## Computed values for point defects in crystals that contain indium: distance to the site's neighbours and change in volume per atom

Here we turn to 10 point defects in crystals that contain indium, whose distance to the site's neighbours and change in volume per atom were calculated with rSCAN. All calculations were made in GPAW 26.7.0, and the table below sets out the results.

| crystal | crystal structure | defect | mean distance to neighbours (Å) | change in volume (%) |
|---|---|---|---|---|
| InAs | R-3m | 25% Sn, +0.8% biaxial strain in the (111) plane | 2.85 | 0.41 |
| GaInAsP | P3m1 | Se-doped, cell of 32 atoms | 2.66 | 0.92 |
| AlIn5N6 | P-4m2 | 16.7% C | 2.13 | 2.18 |
| GaIn2Te3 | P-3m1 | Sn-doped, cell of 24 atoms | 3.11 | 2.21 |
| AlInAs2 | R3m | 12.5% Sn | 2.67 | 2.99 |
| GaInSb2 | P3m1 | 25% Te | 2.78 | 3.22 |
| AlGa2InAs4 | Pm | 25% Se | 2.63 | 3.36 |
| GaIn2BiP2 | P3m1 | 25% Se, −1% biaxial strain in the (0001) plane | 2.69 | 3.58 |
| GaIn5SbP5 | P3m1 | 20% Se | 2.73 | 5.01 |
| InSb | wurtzite | 25% Pb | 3.00 | 5.05 |

- For the crystals at hand, the distance to the site's neighbours does not follow the change in volume per atom in any recognisable way.
- Compare AlIn5N6 with 16.7% C and Sn-doped GaIn2Te3, whose change in volume per atom values, 2.18 % and 2.21 %, nearly coincide. The distance to the site's neighbours is 2.13 Å for AlIn5N6 with 16.7% C and 3.11 Å for Sn-doped GaIn2Te3, a clear difference.
- If we separate the 3 crystals that contain aluminium from the rest, the mean distance to the site's neighbours is 2.48 Å in the first group and 2.83 Å in the second.
- Of all the crystals in the table, Sn-doped GaIn2Te3 has the largest distance to the site's neighbours, 3.11 Å, and AlIn5N6 with 16.7% C the smallest, 2.13 Å.